Crystals that contain niobium: density and volume per atom

For 11 crystals that contain niobium, we calculated the density and volume per atom with PBE, using VASP, and collect the results here. Densities from PBE are usually slightly too low, since its volumes are slightly larger than measured.

```
crystal,structure,density (g/cm³),volume per atom (Å³)
NbW6,I4/mmm,17.30,16.4
Zr3Ta2Nb2N7,R3m,9.62,11.3
Ta3Nb3As2P4,Pmm2,9.19,16.5
NbCo2MoSi2,Pmn2_1,7.73,13.0
Rb3Ta2NbO9,P-3m1,7.02,13.5
TaNbAu2S6,Pmc2_1,6.43,22.2
Ba3Nb2CdO9,P-3m1,6.30,15.0
Ba2ZrNbO6,P4/mmm,6.29,14.6
Ba2NbPO6,P4/mmm,5.89,13.9
Nb2NiSnO8,C2/m,4.84,14.0
CsLiNb2O6,R3,3.96,17.7
```

The highest density in the table belongs to NbW6 (17.30 g/cm³), the lowest to CsLiNb2O6 (3.96 g/cm³). In this table, density and volume per atom show no clear relation. Density is the mean atomic mass divided by the volume per atom. With mass in u and volume in Å³, multiplying by 1.6605 gives g/cm³. The 6 crystals that contain oxygen have a mean density of 5.72 g/cm³, the others 10.05 g/cm³.